## Crystals that contain thallium: effective hole mass and band gap

The numbers below are calculated, not measured: effective hole mass and band gap for 7 crystals that contain thallium, obtained with WC in GPAW. Before these calculations, the structures had been relaxed with a different method, PBE. Only the mean atomic mass is not a result of the calculations, since it is just the formula weight divided by the number of atoms.

\begin{tabular}{lrrr}
\hline
crystal & mean atomic mass (u) & hole mass (mₑ) & band gap (eV) \\
\hline
TiTl2CdTe4 (I-42m) & 134.93 & 0.62 & 0.93 \\
NbTl3Se4 (I-43m) & 127.74 & 0.71 & 2.06 \\
VTl3Se4 (I-43m) & 122.50 & 1.05 & 1.52 \\
TaNbTl6Se4S4 (Cmm2) & 121.52 & 0.62 & 1.86 \\
Tl3SbS4 (I-43m) & 107.89 & 0.71 & 1.32 \\
InTl2SbS4 (I-42m) & 96.70 & 0.60 & 0.82 \\
In2TlSbS4 (I-42m) & 85.50 & 0.53 & 0.61 \\
\hline
\end{tabular}

In this set, VTl3Se4 has the largest effective hole mass, 1.05 mₑ, and In2TlSbS4 the smallest, 0.53 mₑ. Effective hole mass and band gap broadly move in the same direction in this set: a larger effective hole mass tends to come with a larger band gap.

For Tl3SbS4 and TaNbTl6Se4S4, the effective hole mass is 0.71 mₑ and 0.62 mₑ, and the band gap is 1.32 eV and 1.86 eV. Here the crystal with the larger effective hole mass has the smaller band gap, against the tendency. The 4 crystals that contain sulfur have a mean effective hole mass of 0.61 mₑ, and the rest have a mean of 0.79 mₑ.